# Density of states near the Fermi level, band gap and lattice parameter a of crystals with the rock-salt structure

We calculated the density of states near the Fermi level, band gap and lattice parameter a of 15 crystals with the rock-salt structure with r2SCAN+D4, using VASP, and the results are collected in the following table. The mean atomic mass listed in the table follows from the composition and requires no calculation.

```
crystal	DOS within 0.2 eV of the Fermi level (states/eV per atom)	mean atomic mass (u)	band gap (eV)	a (Å)
LaBi	0.088	173.9	0.000	6.640
LuTe	0.526	151.3	0.000	5.993
TmSb	2.562	145.3	0.000	6.187
LuSe	0.447	127.0	0.000	5.577
TmAs	2.522	121.9	0.000	5.766
CdTe	0.337	120.0	0.000	6.059
LuS	0.395	103.5	0.000	5.336
TmP	2.520	100.0	0.000	5.597
GaTe	0.375	98.7	0.000	5.827
TmN	2.246	91.5	0.000	4.789
LaS	0.546	85.5	0.000	5.864
GaSe	0.400	74.3	0.000	5.446
AlAs	0.342	51.0	0.000	5.236
GaS	0.397	50.9	0.000	5.190
SiC	0.090	20.0	0.000	4.016
```

In general, a higher mean atomic mass is accompanied by a larger lattice parameter a. An exception is LuSe: its mean atomic mass (127.0 u) is higher than that of LaS (85.5 u), yet its lattice parameter a (5.577 Å) is smaller than that of LaS (5.864 Å). The lattice parameter a is largest for LaBi (6.640 Å) and smallest for SiC (4.016 Å).